Here we collect 11 films with (11-20) faces together with their density of states near the Fermi level and work function. Every value was calculated with RPBE, using SIESTA. The atomic positions and cell shapes come from an earlier relaxation with PBE.

```
crystal         crystal structure    film  DOS within 0.2 eV of the Fermi level (states/eV per atom)  work function (eV)
TiMoC(11-20)                 P3m1   4.5 Å                                                       0.85               2.932
TiNb3N4(11-20)              P-6m2   4.4 Å                                                       0.75               3.251
InPb(11-20)                  R-3m   3.5 Å                                                       0.65               3.459
CoAg(11-20)               WC type   6.8 Å                                                       1.14               3.893
Co2Pd(11-20)            CdI2 type   6.6 Å                                                       1.05               4.026
CoPdO2(11-20)                R-3m   8.6 Å                                                       0.54               4.277
MoP(11-20)                WC type  11.3 Å                                                       0.71               4.288
TiNiSi4(11-20)               R-3m   7.3 Å                                                       0.47               4.295
Ni2SeS(11-20)               P-6m2   7.1 Å                                                       1.06               4.628
NiPtSi(11-20)                P3m1   3.9 Å                                                       0.60               4.681
Pt(11-20)                     hcp   5.5 Å                                                       1.86               5.303
```

The density of states near the Fermi level ranges from 0.47 states/eV per atom for TiNiSi4(11-20) up to 1.86 states/eV per atom for Pt(11-20). For these crystals, the density of states near the Fermi level does not rise or fall in any regular way with the work function.